Collected here are 6 crystals of space group P4_1 together with their net spin moment per atom, formation energy and volume per atom, as calculated in VASP 6.6.1 with PBE+U.

```
crystal   net moment per atom (μB)  formation energy (eV/atom)  volume per atom (Å³)
GdRhC2                         1.8                      −0.275                 14.16
EuRhBC                         1.7                      −0.122                 15.80
Li2VOF3                        0.3                      −3.008                 10.92
HfCo2O4                        0.0                      −2.434                 11.92
ZrCo2O4                        0.0                      −2.373                 12.05
Li2FeOF3                       0.0                      −2.704                 10.75
```

Of the crystals in the table, EuRhBC has the largest volume per atom, at 15.80 Å³, while Li2FeOF3 has the smallest, at 10.75 Å³. The volume per atom and the formation energy largely go together: a larger volume per atom usually comes with a higher formation energy. Li2VOF3 and Li2FeOF3 provide a counterexample. The volume per atom of Li2VOF3 is larger (10.92 Å³ against 10.75 Å³), but the formation energy of Li2VOF3 is lower (−3.008 eV/atom against −2.704 eV/atom).